## Linear thermal expansion coefficient at 300 K, maximum zone-centre phonon frequency without LO shift and elastic constant C12 of crystals with the fluorite structure

The table below lists the linear thermal expansion coefficient at 300 K, maximum zone-centre phonon frequency without LO shift and elastic constant C12 of 10 crystals with the fluorite structure. All values were calculated with PET-OMAD-S using UPET 0.3.1.

| crystal | linear thermal expansion at 300 K (×10⁻⁶/K) | max. phonon at Γ, no LO shift (cm⁻¹) | C12 (GPa) |
|---|---|---|---|
| NiSi2 | 11.35 | 316 | 125.3 |
| NiCu2 | 6.17 | 268 | 132.5 |
| PbF2 | 34.89 | 239 | 53.6 |
| BaF2 | 20.82 | 236 | 49.4 |
| HgF2 | 23.79 | 230 | 85.2 |
| CaCl2 | 27.25 | 192 | 18.0 |
| SrCl2 | 23.57 | 178 | 19.5 |
| PtGe2 | 12.80 | 170 | 117.8 |
| PdGe2 | 15.07 | 168 | 98.1 |
| SrBr2 | 27.68 | 111 | 14.9 |

The elastic constant C12 and the linear thermal expansion coefficient at 300 K tend to move in opposite directions: where the elastic constant C12 is higher, the linear thermal expansion coefficient at 300 K is mostly smaller. PbF2 and CaCl2 are one example that goes against this tendency. PbF2 has the higher elastic constant C12 (53.6 GPa against 18.0 GPa), but its linear thermal expansion coefficient at 300 K is larger: 34.89 ×10⁻⁶/K against 27.25 ×10⁻⁶/K. The elastic constant C12 ranges from 14.9 GPa for SrBr2 to 132.5 GPa for NiCu2.